### Table of mean nearest-neighbour distance and density: crystals that contain cobalt

The table below lists the mean nearest-neighbour distance and density of 12 crystals that contain cobalt. I calculated all values with OFR2 in VASP 6.6.1. Some of these crystals exist only on paper, and calculations like mine do not show which of them can be made.

```
crystal            structure  mean nearest-neighbour distance (Å)  density (g/cm³)
MnInCo2              Heusler                                2.554             9.31
CoPt7                  Fm-3m                                2.752            20.06
TiAl5Co               P4/mmm                                2.507             3.84
Ti3Al3Co2IrRu3          Imm2                                2.547             8.81
TiAlCoRu               F-43m                                2.553             7.61
CoNiPtSi6               P3m1                                2.309             6.47
AlGa2Co2               P-3m1                                2.395             7.18
MnFe2Co               P4/mmm                                2.425             8.53
LiCo2Ge              Heusler                                2.393             7.77
NbCoGe          half-Heusler                                2.445             8.28
Nb2Co2SiGe             P-4m2                                2.425             7.60
CoSi                    Pnma                                2.260             6.39
```

- Crystals with a higher density mostly have a larger mean nearest-neighbour distance as well.
- Not every pair follows this. For LiCo2Ge the density is 7.77 g/cm³ and for TiAl5Co it is 3.84 g/cm³, so LiCo2Ge has the higher density, yet the mean nearest-neighbour distance of LiCo2Ge, 2.393 Å, is smaller than that of TiAl5Co, 2.507 Å.
- I find the highest density for CoPt7 (20.06 g/cm³) and the lowest for TiAl5Co (3.84 g/cm³).